Minimum optical phonon frequency, volume per atom and maximum zone-centre phonon frequency without LO shift of crystals that contain gallium

This table lists minimum optical phonon frequency, volume per atom and maximum zone-centre phonon frequency without LO shift for 8 crystals that contain gallium, all calculated with SevenNet-l3i5 in SevenNet.

| crystal | structure | min. optical phonon at Γ (cm⁻¹) | volume per atom (Å³) | max. phonon at Γ, no LO shift (cm⁻¹) |
|---|---|---|---|---|
| GaIn2As3 | Imm2 | 57.0 | 27.6 | 221.5 |
| Ga2NiSe2S2 | C2 | 65.8 | 22.3 | 318.3 |
| SrLiGaP2 | I-4m2 | 50.0 | 20.2 | 410.0 |
| LiGa2Pd | Heusler | 110.4 | 14.9 | 330.1 |
| EuGaO3 | C2/m | 86.8 | 14.5 | 587.8 |
| Ga2CdGeN4 | I-4 | 138.3 | 12.6 | 656.5 |
| Na3Al3Ga2N6 | P-6 | -297.4 | 12.5 | 661.0 |
| MgScGa3CdO8 | R3m | 111.4 | 11.8 | 671.5 |

The highest maximum zone-centre phonon frequency without LO shift in the table belongs to MgScGa3CdO8, at 671.5 cm⁻¹, and the lowest to GaIn2As3, at 221.5 cm⁻¹. Volume per atom and maximum zone-centre phonon frequency without LO shift mostly pull in opposite directions in this table. It doesn't hold for SrLiGaP2 compared with LiGa2Pd. Its volume per atom is larger (20.2 Å³ against 14.9 Å³), yet its maximum zone-centre phonon frequency without LO shift, at 410.0 cm⁻¹, is higher than that of LiGa2Pd, at 330.1 cm⁻¹. So the negative numbers in the table aren't real negative frequencies. They mark imaginary ones, which means this form of the structure isn't stable.